Table of density and effective hole mass for crystals of space group Cm

I used the unnamed code with PBE to calculate the density and effective hole mass of 10 crystals of space group Cm, and the table lists the results.

| crystal | density (g/cm³) | hole mass (mₑ) |
|---|---|---|
| Al2GaAs3 | 4.09 | 0.21 |
| Si3Ge2SnN8 | 5.53 | 0.77 |
| AlGa2In2As2P3 | 4.41 | 0.14 |
| ZrHfGe2O8 | 5.95 | 3.41 |
| HfCdO3 | 8.73 | 1.44 |
| MgZn5Al3GaO12 | 4.75 | 1.42 |
| Al3Ga3As4P2 | 3.98 | 0.19 |
| Sc2Al2InN5 | 5.09 | 0.56 |
| Al5GaN6 | 3.69 | 0.71 |
| Cd7HgSe2S6 | 5.14 | 0.23 |

A larger effective hole mass usually goes together with a higher density in this table. Al5GaN6 does not fit this tendency: its effective hole mass is larger than that of AlGa2In2As2P3 (0.71 mₑ against 0.14 mₑ), yet its density is lower (3.69 g/cm³ against 4.41 g/cm³). MgZn5Al3GaO12 and Cd7HgSe2S6 also depart from the tendency. Although the effective hole mass of MgZn5Al3GaO12 is larger, at 1.42 mₑ compared with 0.23 mₑ for Cd7HgSe2S6, its density (4.75 g/cm³) is lower than that of Cd7HgSe2S6 (5.14 g/cm³). Taking the 6 crystals that contain aluminium as a group, I obtain a mean density of 4.33 g/cm³, against 6.34 g/cm³ for all other entries. With an effective hole mass of 1.44 mₑ, HfCdO3 is close to MgZn5Al3GaO12 at 1.42 mₑ. Their densities, 8.73 g/cm³ and 4.75 g/cm³, are clearly different. Among these crystals, the density reaches its maximum of 8.73 g/cm³ for HfCdO3 and its minimum of 3.69 g/cm³ for Al5GaN6.